### Band gap and formation energy in a set of crystals of space group P2/c

This table gathers calculated band gap and formation energy for 13 crystals of space group P2/c. The calculations were done in VASP 6.6.1 with PBEsol. The mean atomic mass simply follows from each formula and does not come from the calculations.

```
crystal,band gap (eV),mean atomic mass (u),formation energy (eV/atom)
CuAuPd,0.000,122.31,-0.05
ZrHfSi4,0.000,63.68,-0.64
TaNbAs4,0.000,95.59,-0.56
GaInAg2O4,0.382,58.03,-1.20
Na3BiO4,1.146,42.74,-1.45
Hf2N2O,1.981,80.20,-2.30
NbTlO4,2.172,60.21,-1.95
HfTiO4,2.850,48.39,-3.39
NbAlO4,3.223,30.65,-2.94
LaNbO4,3.366,49.30,-3.26
YNbO4,3.377,40.97,-3.30
ScNbO4,3.529,33.64,-3.20
ZrHfO4,4.100,55.62,-3.58
```

The highest formation energy belongs to CuAuPd (-0.05 eV/atom). The lowest formation energy belongs to ZrHfO4 (-3.58 eV/atom). As a rule of thumb for this table, the band gap is smaller in crystals whose formation energy is higher. The tendency does not hold everywhere. Compare ScNbO4 and HfTiO4: the formation energy is -3.20 eV/atom for ScNbO4 and -3.39 eV/atom for HfTiO4, while the band gap is 3.529 eV for ScNbO4 and 2.850 eV for HfTiO4, so the band gap of ScNbO4 is larger. Taking only the 10 crystals that contain oxygen, we get a mean formation energy of -2.66 eV/atom. The other crystals give -0.42 eV/atom.